Here are 17 point defects in crystals that contain germanium with their maximum gap near the Fermi level and maximum atomic spin moment. Every value was computed with PBE, and the runs were done in VASP 6.6.1.

```
crystal      crystal structure                                      defect  max. gap near the Fermi level (eV)  max. spin moment of an atom (μB)
In4SiGe3O14               R-3m                  Ga-doped, cell of 44 atoms                                1.11                               0.1
TiGeSn2Se8                 P-4                  Ga-doped, cell of 24 atoms                                0.91                               0.1
Si3Ge2O10                   C2                  Al-doped, cell of 30 atoms                                4.36                               0.2
Si3Ge3N8                    R3                  Sb-doped, cell of 28 atoms                                1.21                               0.2
Mg2SiGeO6                   R3  Mg vacancy (site 2 of 2), cell of 39 atoms                                4.19                               0.3
Mg4SiGeO8                 P3m1  Mg vacancy (site 1 of 2), cell of 27 atoms                                3.64                               0.3
MgZnGeO4                  C2/m                                     4.17% N                                1.61                               0.4
Si2Ge3SnN8                  Pm           Cu interstitial, cell of 29 atoms                                1.12                               0.4
MgGeO3                    C2/m                Mg vacancy, cell of 29 atoms                                2.48                               0.4
GeSn3O8                   Cmmm  Sn vacancy (site 2 of 2), cell of 23 atoms                                0.94                               0.5
Si2GeN4                  I-42d                Si vacancy, cell of 27 atoms                                2.30                               0.5
Si3GeO8                   P2/m                   N-doped, cell of 48 atoms                                2.47                               0.5
Si2GeO6                     C2                                     2.78% N                                2.80                               0.6
SiGeO4                  C222_1                   N-doped, cell of 24 atoms                                2.63                               0.6
KNaGeF6                  F-43m                                     4.17% O                                3.58                               0.7
HfGeO4                    Cmmm                Ge vacancy, cell of 23 atoms                                2.58                               0.8
GeSnSe4                    I-4                  Fe-doped, cell of 30 atoms                                0.24                               2.9
```

Among these crystals, Al-doped Si3Ge2O10 has the largest maximum gap near the Fermi level, at 4.36 eV, while Fe-doped GeSnSe4 has the smallest maximum gap near the Fermi level, at 0.24 eV. Across this set, knowing the maximum gap near the Fermi level of a crystal says little about its maximum atomic spin moment. For the 4 entries that contain tin, the mean maximum gap near the Fermi level comes to 0.80 eV, while the remaining crystals average 2.69 eV.